## Results for point defects in crystals that contain sulfur, distance to the site's neighbours, substitution energy and maximum gap near the Fermi level

Here are calculated values for 18 point defects in crystals that contain sulfur, covering distance to the site's neighbours, substitution energy and maximum gap near the Fermi level, obtained with r2SCAN using VASP.

```
crystal     crystal structure                      defect  mean distance to neighbours (Å)  substitution energy (eV)  max. gap near the Fermi level (eV)
LiZnPS4                   I-4  Ge-doped, cell of 35 atoms                           2.2043                     1.286                               3.093
Li3NbS4                 P-43m  Ag-doped, cell of 32 atoms                           2.5781                     1.935                               2.807
Be3Te2S                    Cc  Li-doped, cell of 36 atoms                           2.2564                     0.237                               2.239
Zn2SeS                  P-4m2  Cd-doped, cell of 32 atoms                           2.5182                     0.428                               2.089
MgZn5Te3S3               P3m1   P-doped, cell of 36 atoms                           2.3329                     1.944                               1.569
SnS2                 I4_1/amd  Ca-doped, cell of 24 atoms                           2.8242                    -0.554                               1.346
AlCuTeS            I2_12_12_1  Cd-doped, cell of 32 atoms                           2.6519                     1.044                               1.069
CoAsS                   P2_13  Se-doped, cell of 24 atoms                           2.3439                     0.632                               0.970
TiSn3SeS7                  Cm  In-doped, cell of 24 atoms                           2.6324                     0.424                               0.724
CdS                 rock salt  Sr-doped, cell of 32 atoms                           2.8808                    -3.240                               0.668
Cu2ZnSnS4                 I-4  Ga-doped, cell of 32 atoms                           2.3028                    -0.782                               0.653
HgS                    P3_221  Sb-doped, cell of 24 atoms                           2.6595                     1.340                               0.607
ZnHgSeS                  Pmm2  Cu-doped, cell of 32 atoms                           2.3648                     0.295                               0.529
CdHgS2                    R3m  Se-doped, cell of 28 atoms                           2.6476                     0.066                               0.462
NaNbS2               P6_3/mmc  Mg-doped, cell of 32 atoms                           2.7037                     1.423                               0.445
Cd2HgTe2S                P3m1  Br-doped, cell of 24 atoms                           2.9981                    -0.002                               0.378
Cr2S3                     R-3  As-doped, cell of 30 atoms                           2.5164                     2.019                               0.330
ZrSeS                    Imma   P-doped, cell of 24 atoms                           2.5811                     2.369                               0.236
```

The substitution energy is highest for P-doped ZrSeS, at 2.369 eV, and lowest for Sr-doped CdS, at -3.240 eV. There is no obvious connection between the distance to the site's neighbours and the substitution energy across these crystals. For the 3 crystals that contain cadmium, the mean substitution energy is -1.059 eV. The rest of the table averages 0.936 eV.